Table of maximum atomic spin moment and gap between filled and empty levels for point defects in crystals that contain nitrogen

Maximum atomic spin moment and gap between filled and empty levels, calculated with PW91 in SIESTA, for 11 point defects in crystals that contain nitrogen. Values are below. Crystal structures: relaxed with PBEsol first. The values here were calculated on those.

| crystal | crystal structure | defect | max. spin moment of an atom (μB) | gap between filled and empty levels (eV) |
|---|---|---|---|---|
| Si3Ge3N8 | R3 | C-doped, cell of 28 atoms | 0.627 | 0.914 |
| Al3Ga2InN6 | P3m1 | Pb-doped, cell of 36 atoms | 0.188 | 0.000 |
| AlN | wurtzite | C-doped, cell of 36 atoms | 0.431 | 0.264 |
| Al3BN4 | P-42m | Al vacancy (site 1 of 2), +2.4% biaxial strain in the (001) plane, cell of 31 atoms | 0.533 | 0.447 |
| BN | wurtzite | Hg-doped, cell of 36 atoms | 0.159 | 0.000 |
| AlGa2N3 | Cm | Al interstitial, cell of 37 atoms | 0.320 | 0.143 |
| Al2PN | P3m1 | P vacancy, −2% biaxial strain in the (0001) plane, cell of 35 atoms | 0.457 | 0.000 |
| Si3N4 | P31c | middle pair of C dopants, cell of 28 atoms | 0.586 | 0.426 |
| SiGe2Sn3N8 | Pm | 12.5% C | 0.567 | 0.000 |
| Ge3N4 | I-43d | F interstitial, cell of 29 atoms | 0.108 | 0.000 |
| BaSrBrN | R3m | C-doped, cell of 28 atoms | 0.588 | 0.317 |

C-doped Si3Ge3N8 has the largest maximum atomic spin moment in the table, 0.627 μB. The F interstitial in Ge3N4 has the smallest, 0.108 μB. Sorting by gap between filled and empty levels roughly sorts by maximum atomic spin moment too. A larger gap between filled and empty levels mostly goes with a larger maximum atomic spin moment.

C-doped AlN and SiGe2Sn3N8 with 12.5% C go against this. Gap between filled and empty levels: 0.264 eV for C-doped AlN, 0.000 eV for SiGe2Sn3N8 with 12.5% C. Maximum atomic spin moment: 0.431 μB for C-doped AlN, 0.567 μB for SiGe2Sn3N8 with 12.5% C. So C-doped AlN has the larger gap between filled and empty levels but the smaller maximum atomic spin moment. The 3 crystals that contain silicon average 0.593 μB in maximum atomic spin moment. The others average 0.348 μB.